# Calculated maximum zone-centre phonon frequency without LO shift and elastic constant C13 of crystals of space group P4/mmm

This page gives calculated maximum zone-centre phonon frequency without LO shift and elastic constant C13 for 10 crystals of space group P4/mmm. The calculations were done in MACE 0.3.16 at the MACE-MPA-0 level.

| crystal | max. phonon at Γ, no LO shift (cm⁻¹) | C13 (GPa) |
|---|---|---|
| FeCoIr6 | 210.94 | 227.9 |
| MnFeMo2 | 192.05 | 170.4 |
| AlCu2Ru | 259.44 | 159.8 |
| Mn2ZnNi3 | 250.92 | 135.8 |
| TiCrC2 | 549.99 | 131.8 |
| La2VAlO6 | 619.56 | 129.8 |
| Zr2CuOs | 208.75 | 125.6 |
| BaAl2SnO6 | 741.65 | 112.8 |
| BaPbSO2 | 357.78 | 14.7 |
| KTlI2 | 109.58 | 6.3 |

In terms of elastic constant C13, KTlI2 sits at the low end with 6.3 GPa and FeCoIr6 at the high end with 227.9 GPa. There is no clear pattern linking the elastic constant C13 to the maximum zone-centre phonon frequency without LO shift in this table. With a maximum zone-centre phonon frequency without LO shift of 210.94 cm⁻¹ for FeCoIr6 and 208.75 cm⁻¹ for Zr2CuOs, the two are almost equal there, yet the elastic constant C13 is 227.9 GPa against 125.6 GPa.